Runs with PBEsol in SIESTA give the formation energy and density of states near the Fermi level of 7 crystals that contain ruthenium shown below. The mean atomic mass is not a calculated result. It follows from the formula.

```
crystal           mean atomic mass (u)  formation energy (eV/atom)  DOS within 0.2 eV of the Fermi level (states/eV per atom)
CoNiRuSi6 (P3m1)                 43.02                     -0.4467                                                      0.357
Ru2SiGe3 (P3m1)                  74.69                      0.1500                                                      0.519
AlAgRhRu (F-43m)                 84.71                     -0.0300                                                      1.165
Sc3RuC4 (Immm)                   35.50                     -0.5823                                                      0.353
AlRuBi2O6 (C2/m)                 64.20                     -1.5209                                                      0.334
CoRuSi4 (R-3m)                   45.39                     -0.4085                                                      0.355
TiRuMo2N4 (P3m1)                 49.61                     -0.8878                                                      0.443
```

- The density of states near the Fermi level ranges from 0.334 states/eV per atom for AlRuBi2O6 to 1.165 states/eV per atom for AlAgRhRu.
- A higher formation energy mostly goes with a higher density of states near the Fermi level.
- Compare CoRuSi4 with TiRuMo2N4: the formation energy of CoRuSi4 is higher at -0.4085 eV/atom (against -0.8878 eV/atom), but its density of states near the Fermi level of 0.355 states/eV per atom is lower than the 0.443 states/eV per atom of TiRuMo2N4.

Whether every crystal listed can be made remains open, since calculations of this kind do not show it. Some exist only on paper.